We ran PBE calculations in CP2K for 12 crystals of space group Imm2 that contain selenium, and the table shows the resulting band gap, density and volume per atom. Mean atomic masses are taken from the formulas and are not part of the calculated output.

```
crystal      band gap (eV)  density (g/cm³)  mean atomic mass (u)  volume per atom (Å³)
Cd2SnTe2Se            0.00             6.55                 113.0                28.653
Zn3Hg2SeS4            0.37             5.68                  80.5                23.517
GeSb2Te3Se            0.00             5.62                 111.1                32.837
GeSb2Te2Se2           0.00             5.54                 104.2                31.247
Cu2GeSe3              0.00             5.30                  72.8                22.786
Na2Bi2SeS3            0.73             5.27                  79.9                25.152
LiNbSe3               0.00             4.92                  67.4                22.744
MnGe3Se2S2            0.00             4.90                  61.9                20.977
Na2BiSbSeS3           0.29             4.71                  69.0                24.331
Na2Sb2SeS3            0.00             4.08                  58.1                23.613
Sc2GeSe2S2            0.59             4.05                  54.9                22.504
Sc2GeSeS3             0.49             3.68                  48.2                21.746
```

Crystals with a higher mean atomic mass tend to have a larger volume per atom as well, though not in every case. The trend does not hold for Zn3Hg2SeS4 and Na2BiSbSeS3. Zn3Hg2SeS4 has a higher mean atomic mass than Na2BiSbSeS3 (80.5 u and 69.0 u). Its volume per atom of 23.517 Å³ is still smaller than the 24.331 Å³ of Na2BiSbSeS3.

Grouping the rows helps here: the crystals that contain tellurium, 3 in all, have a mean volume per atom of 30.912 Å³, and the others have a mean of 23.041 Å³. The volume per atom spans from 20.977 Å³ for MnGe3Se2S2 up to 32.837 Å³ for GeSb2Te3Se. Keep in mind that PBE tends to give band gaps below the measured values.